Table contents: work function and mean nearest-neighbour distance of 20 films that contain magnesium, from PBEsol calculations performed with VASP.

| crystal | crystal structure | film | work function (eV) | mean nearest-neighbour distance (Å) |
|---|---|---|---|---|
| Mg4NiO5(10-10) | – | 14 Å, Ni at the surface | 5.55 | 1.9214 |
| Mg4Sb2O(001) | I4/mmm | 14.4 Å | 4.28 | 2.4013 |
| MgCuSn(110) | half-Heusler | 8.7 Å | 4.32 | 2.6237 |
| Mg2Cd3Ag3(111) | – | 9 Å, Cd at the surface | 4.26 | 2.8605 |
| NaMgCd6(0001) | – | 10 Å, Na at the surface | 3.30 | 3.0528 |
| MgPb(100) | Pmma | 8.0 Å | 3.77 | 3.1705 |
| MgSiN2(10-10) | R-3m | 6.5 Å | 4.69 | 1.8925 |
| SrCaMg4(10-10) | – | 11 Å, Sr at the surface | 2.90 | 3.2110 |
| MgHg2(100) | I4/mmm | 9.5 Å | 4.04 | 2.9063 |
| Mg2Zn(001) | C2/m | 21.3 Å | 3.51 | 2.7499 |
| MgZnAg6(100) | – | 8 Å, Zn at the surface | 4.37 | 2.7742 |
| Mg5In(10-10) | P-62m | 4.8 Å | 3.66 | 3.1027 |
| CaMg2(10-10) | – | 11 Å, Ca at the surface | 3.15 | 3.2064 |
| Mg2Au3(0001) | P-3m1 | 5.6 Å | 3.86 | 2.6672 |
| Mg10CdPb(10-10) | P-62m | 4.8 Å | 3.63 | 3.0845 |
| Mg3Zn2Cd(001) | – | 14 Å, Cd at the surface | 3.98 | 2.7608 |
| Mg6CdAu(10-11) | – | 7 Å, Au at the surface | 3.79 | 2.7972 |
| MgZnO2(010) | Cmmm | 3.9 Å | 4.76 | 1.9099 |
| MgTi2Ag9(111) | – | 7 Å, Ti at the surface | 4.35 | 2.8725 |
| Li5Mg6Al9(111) | – | 12 Å, Mg at the surface | 3.89 | 2.7795 |

The work function of Mg4NiO5(10-10), 5.55 eV, is the maximum of the set. The minimum, 2.90 eV, belongs to SrCaMg4(10-10). A larger work function is mostly accompanied by a smaller mean nearest-neighbour distance. Compared with Mg2Zn(001), MgHg2(100) has a larger work function (4.04 eV against 3.51 eV), while its mean nearest-neighbour distance is larger (2.9063 Å against 2.7499 Å). Averaged over the 3 crystals that contain oxygen, the work function is 4.86 eV. The other crystals average 3.85 eV.